Crystals of space group Immm, calculated mean nearest-neighbour distance, band gap, density and formation energy

The table lists mean nearest-neighbour distance, band gap, density and formation energy for 7 crystals of space group Immm, calculated with revPBE in SIESTA.

\begin{tabular}{lrrrr}
\hline
crystal & mean nearest-neighbour distance (Å) & band gap (eV) & density (g/cm³) & formation energy (eV/atom) \\
\hline
Zr2SN2 & 2.27 & 1.63 & 4.6 & -1.713 \\
Zr3SiO8 & 1.94 & 2.40 & 5.0 & -2.960 \\
Hf2SN2 & 2.25 & 2.08 & 8.1 & -1.737 \\
Hf3SiO8 & 1.94 & 2.63 & 8.2 & -3.028 \\
Zr3Hf2N5 & 2.28 & 0.00 & 9.6 & -1.815 \\
Ta3Mo2C5 & 2.22 & 0.00 & 12.0 & -0.365 \\
Ta3W2C5 & 2.22 & 0.00 & 14.6 & -0.318 \\
\hline
\end{tabular}

By and large, the crystals with the larger band gap are those with the lower formation energy. Zr2SN2 and Zr3Hf2N5 break the pattern. The band gap of Zr2SN2 is larger (1.63 eV against 0.00 eV), but its formation energy is higher (-1.713 eV/atom against -1.815 eV/atom). revPBE usually gives band gaps smaller than those measured.